We calculated the volume per atom, minimum direct gap, formation energy and density of 11 crystals of three elements with r2SCAN as implemented in VASP, and the values are collected in the table.

| crystal | structure | volume per atom (Å³) | minimum direct gap (eV) | formation energy (eV/atom) | density (g/cm³) |
|---|---|---|---|---|---|
| Ga5InN6 | P2/m | 9.991 | 1.15 | −0.12 | 7.582 |
| ZrGeO4 | P4/nbm | 10.357 | 4.17 | −2.80 | 6.089 |
| LiNbN2 | R-3m | 10.373 | 1.65 | −1.16 | 5.117 |
| HfSnO4 | I4_1md | 12.308 | 3.03 | −2.87 | 8.122 |
| Y3AlN4 | R-3m | 13.048 | 1.62 | −1.71 | 5.564 |
| BiOF | Fddd | 15.606 | 3.66 | −1.94 | 8.653 |
| InSbO4 | P3_121 | 16.575 | 2.36 | −1.40 | 5.019 |
| TaClO2 | P4/mmm | 18.514 | 2.59 | −2.47 | 5.570 |
| Sr3SeO2 | P-3m1 | 21.190 | 2.45 | −2.65 | 4.883 |
| In2SeS | Pmn2_1 | 26.404 | 1.91 | −0.67 | 5.356 |
| Cs3HF2 | Immm | 28.503 | 3.80 | −2.00 | 4.250 |

Of the crystals in the table, ZrGeO4 had the largest minimum direct gap (4.17 eV) and Ga5InN6 the smallest minimum direct gap (1.15 eV). Crystals with a higher formation energy generally had a smaller minimum direct gap, although the trend was not strict. For BiOF and Sr3SeO2, the relation was reversed: BiOF had the higher formation energy (−1.94 eV/atom, compared with −2.65 eV/atom), yet its minimum direct gap (3.66 eV) was larger than that of Sr3SeO2 (2.45 eV). Grouping the crystals showed that the 3 that contain nitrogen had an average minimum direct gap of 1.47 eV, while the remaining ones had an average of 3.00 eV.